Here the density of states near the Fermi level and substitution energy of 12 gallium-doped crystals that contain silicon are shown. Each value was calculated in VASP, with PBE as the method.

```
crystal   crystal structure                                                               defect  DOS within 0.4 eV of the Fermi level (states/eV per atom)  substitution energy (eV)
V2Si3C5                P3m1                                           Ga-doped, cell of 40 atoms                                                      0.390                      1.59
VSiC2                  P3m1                                           Ga-doped, cell of 36 atoms                                                      0.508                      1.13
Ta2Si                I4/mcm                                           Ga-doped, cell of 24 atoms                                                      0.597                      1.00
TaW3Si8              I4/mmm                                           Ga-doped, cell of 24 atoms                                                      0.258                      0.68
Si5GeC4                Imm2                                           Ga-doped, cell of 30 atoms                                                      0.062                      0.53
Si                 I4_1/amd                                           Ga-doped, cell of 32 atoms                                                      0.368                      0.19
Si5Ge3C2                R3m                                           Ga-doped, cell of 30 atoms                                                      0.154                      0.10
WMoSi3Ge               P4mm                                           Ga-doped, cell of 24 atoms                                                      0.197                     −0.11
Si2Ge5Sn               P3m1                                           Ga-doped, cell of 32 atoms                                                      0.095                     −0.25
Si3Ge4Sn                R3m                                           Ga-doped, cell of 32 atoms                                                      0.091                     −0.25
Si3Ge3C2                R3m                                           Ga-doped, cell of 32 atoms                                                      0.090                     −0.72
SiC                    Pmm2  Ga-doped, +2.4% biaxial strain in the (010) plane, cell of 32 atoms                                                      0.102                     −2.45
```

It can be seen that density of states near the Fermi level and substitution energy mostly rise together: the crystals with a higher density of states near the Fermi level usually have a higher substitution energy. The trend does not hold everywhere. Compared with Ga-doped Si5GeC4, Ga-doped SiC has a higher density of states near the Fermi level (0.102 states/eV per atom against 0.062 states/eV per atom), but its substitution energy is lower (−2.45 eV against 0.53 eV). Another exception is seen when Ga-doped Ta2Si is compared with Ga-doped V2Si3C5. Although the density of states near the Fermi level of Ga-doped Ta2Si is higher (0.597 states/eV per atom versus 0.390 states/eV per atom), the substitution energy of Ga-doped Ta2Si is lower, with 1.00 eV against 1.59 eV. For Ga-doped V2Si3C5, the substitution energy is highest in the table, at 1.59 eV. For Ga-doped SiC, it is lowest, at −2.45 eV.

Neutral defects are assumed, and the defect energies are calculated for atoms exchanged with the pure elements.